The table lists Debye temperature, density, shear modulus and minimum optical phonon frequency for 9 crystals that contain copper. All values were calculated with PET-OMAD-S in UPET.

```
crystal   structure  elastic Debye temperature (K)  density (g/cm³)  shear modulus (GPa)  min. optical phonon at Γ (cm⁻¹)
CuRu           R-3m                         392.97             10.8                   81                           138.81
GaCu6Si        Pmm2                         361.95              8.5                   51                            98.98
NiCu3         P-6m2                         384.73              9.4                   62                            80.05
Cu5Pt          P2/m                         314.72             11.7                   55                            74.87
InCuTe2        C2/m                         210.16              7.5                   25                            58.38
AlCuTe2        R-3m                         253.28              6.6                   30                            57.70
ZnCuSe2         R3m                         204.50              5.7                   16                            51.87
Cu3PtSn4       P2/m                         244.07              9.5                   36                            49.25
InCuSe2        P3m1                         207.26              5.8                   19                            34.69
```

CuRu has the highest shear modulus in the table: 81 GPa. ZnCuSe2 has the lowest: 16 GPa. The Debye temperature and the shear modulus tend to rise together. Crystals with a higher Debye temperature mostly have a higher shear modulus. Compare GaCu6Si with Cu5Pt. The Debye temperature of GaCu6Si is higher, at 361.95 K against 314.72 K. The shear modulus of GaCu6Si is lower, at 51 GPa against 55 GPa. This breaks the trend.